For 7 crystals that contain selenium, the effective electron masses were calculated with optB88-vdW using VASP 6.6.1, and the results are collected in the table below. These calculations start from structures that had already been relaxed with HSE06. Unlike the other columns, the mean atomic mass requires no calculation, as it is fixed by the formula.

\begin{tabular}{lrrr}
\hline
crystal & structure & electron mass (mₑ) & mean atomic mass (u) \\
\hline
ZnAl4As4Se & R3m & 0.12 & 55 \\
CaMgGaAgSe4 & I-4 & 0.17 & 70 \\
Al4HgAs4Se & R3m & 0.09 & 69 \\
MgAl4As4Se & R3m & 0.35 & 51 \\
Mg2GaAgSe4 & I-42m & 0.14 & 68 \\
Ca2GaAgSe4 & I-42m & 0.20 & 72 \\
CaAl4As4Se & R3m & 0.13 & 53 \\
\hline
\end{tabular}

In this table, the effective electron mass and the mean atomic mass show no clear relationship. At 0.35 mₑ, the effective electron mass of MgAl4As4Se is the largest in the set. At the other end, Al4HgAs4Se has an effective electron mass of 0.09 mₑ.